# Gap between filled and empty levels and substitution energy of point defects in crystals that contain lutetium

Here are 6 point defects in crystals that contain lutetium, each with its gap between filled and empty levels and substitution energy. The numbers come from calculations with PBE, run in CP2K 2026.2.

| crystal | crystal structure | defect | gap between filled and empty levels (eV) | substitution energy (eV) |
|---|---|---|---|---|
| LuPO4 | I4_1/amd | Y-doped, cell of 36 atoms | 5.746 | -0.2 |
| LuTaO4 | P2/c | Nb-doped, cell of 24 atoms | 3.766 | 1.0 |
| LaLuTa2O8 | C2 | Nb-doped, cell of 24 atoms | 3.639 | 0.9 |
| NaLuS2 | R-3m | K-doped, cell of 28 atoms | 2.394 | 0.1 |
| LaLuO3 | P3m1 | Hf-doped, cell of 30 atoms | 0.290 | 1.4 |
| Lu2CdS4 | spinel | Bi-doped, cell of 28 atoms | 0.000 | 2.1 |

The substitution energy and the gap between filled and empty levels mostly pull in opposite directions. A higher substitution energy usually comes with a smaller gap between filled and empty levels. Nb-doped LuTaO4 and K-doped NaLuS2 go against this tendency. Nb-doped LuTaO4 has the higher substitution energy, 1.0 eV against 0.1 eV. Yet its gap between filled and empty levels is larger, 3.766 eV against 2.394 eV.

Each defect is neutral. Its energy counts atoms as exchanged with the pure elements.